The workflow computed surface energy and mean nearest-neighbour distance for 9 films that contain silicon. It used PET-OMat-S as the method and UPET 0.3.1 as the program. The results are collected in the following table.

| crystal | crystal structure | film | surface energy (J/m²) | mean nearest-neighbour distance (Å) |
|---|---|---|---|---|
| MoSiGe(100) | I4mm | 8.2 Å | 2.1 | 2.599 |
| HfTiSi2(010) | Pmc2_1 | 10.2 Å | 2.2 | 2.519 |
| Pt2SiGe(010) | Pmc2_1 | 18.0 Å | 1.5 | 2.431 |
| PtIrSiGe(010) | P2_1/m | 5.5 Å | 1.5 | 2.395 |
| SiC(11-20) | R-3m | 6.2 Å | 2.5 | 1.675 |
| TaPtSi2(100) | Pmn2_1 | 3.5 Å | 1.4 | 2.423 |
| BaSrSi4(100) | I-4m2 | 6.7 Å | 0.7 | 2.634 |
| Co2SiGe(001) | P2_1 | 13.6 Å | 1.7 | 2.305 |
| Hf2TaSi2(100) | P4/mbm | 6.8 Å | 2.5 | 2.582 |

The largest mean nearest-neighbour distance in the table is that of BaSrSi4(100), 2.634 Å. The smallest is that of SiC(11-20), 1.675 Å. Knowing the mean nearest-neighbour distance of a crystal in this table says little about its surface energy.